For this report I calculated the mean nearest-neighbour distance and surface energy of 7 films with (100) faces that contain carbon, using PET-OMAD-S in UPET 0.3.1, and the results are gathered in the table below.

<table>
<tr><th>crystal</th><th>crystal structure</th><th>film</th><th>mean nearest-neighbour distance (Å)</th><th>surface energy (J/m²)</th></tr>
<tr><td>Zr4As4C(100)</td><td>I4/mmm</td><td>9.3 Å</td><td>2.45</td><td>0.68</td></tr>
<tr><td>Si2GeC(100)</td><td>Pmn2_1</td><td>6.9 Å</td><td>1.98</td><td>1.31</td></tr>
<tr><td>Ta4WC5(100)</td><td>I4/m</td><td>14.1 Å</td><td>2.13</td><td>2.16</td></tr>
<tr><td>Ti2Mo2CN(100)</td><td>I-4m2</td><td>4.2 Å</td><td>2.04</td><td>2.06</td></tr>
<tr><td>Si3GeC2(100)</td><td>Imm2</td><td>4.7 Å</td><td>1.93</td><td>1.78</td></tr>
<tr><td>Nb4CN2(100)</td><td>I4/mmm</td><td>4.4 Å</td><td>2.13</td><td>1.71</td></tr>
<tr><td>TaNbC2(100)</td><td>C2/m</td><td>11.1 Å</td><td>2.16</td><td>3.33</td></tr>
</table>

In this table there is no clear relationship between the surface energy and the mean nearest-neighbour distance. Of the crystals in the table, Zr4As4C(100) has the largest mean nearest-neighbour distance (2.45 Å) and Si3GeC2(100) has the smallest mean nearest-neighbour distance (1.93 Å).